**Films with (100) faces: mean nearest-neighbour distance and density of states near the Fermi level**

The table lists the mean nearest-neighbour distance and density of states near the Fermi level of 12 films with (100) faces, calculated with LDA in the unnamed plane-wave code.

| crystal | crystal structure | film | mean nearest-neighbour distance (Å) | DOS within 0.2 eV of the Fermi level (states/eV per atom) |
|---|---|---|---|---|
| SrLaCuO4(100) | I4mm | 9.5 Å | 2.066 | 0.35 |
| TiGe2(100) | Fddd | 7.4 Å | 2.521 | 0.84 |
| Ti2Ta5W7(100) | – | 11 Å, Ti at the surface | 2.674 | 1.09 |
| WMoSi4(100) | Cmmm | 6.7 Å | 2.530 | 0.62 |
| TiTaSi2(100) | – | 10 Å, Ti at the surface | 2.538 | 0.64 |
| Ti3Ir3Se2O10(100) | – | 10 Å, Se at the surface | 2.001 | 0.61 |
| TaNbN2(100) | Imm2 | 7.3 Å | 2.116 | 0.53 |
| Ni2SiGe(100) | – | 9 Å, Ge at the surface | 2.305 | 0.36 |
| TaRe(100) | Cmmm | 9.4 Å | 2.606 | 0.88 |
| TaW(100) | Cmmm | 9.6 Å | 2.670 | 1.18 |
| Co3Pd2PtO6(100) | C2/m | 19.0 Å | 1.860 | 0.36 |
| Cu3Pt(100) | P2/m | 12.6 Å | 2.453 | 0.44 |

A larger mean nearest-neighbour distance mostly goes with a higher density of states near the Fermi level in this table. Against this tendency, Ni2SiGe(100) has a larger mean nearest-neighbour distance than Ti3Ir3Se2O10(100) (2.305 Å against 2.001 Å) and still a lower density of states near the Fermi level (0.36 states/eV per atom against 0.61 states/eV per atom). Ti2Ta5W7(100) has the largest mean nearest-neighbour distance in the table, 2.674 Å, and Co3Pd2PtO6(100) the smallest, 1.860 Å.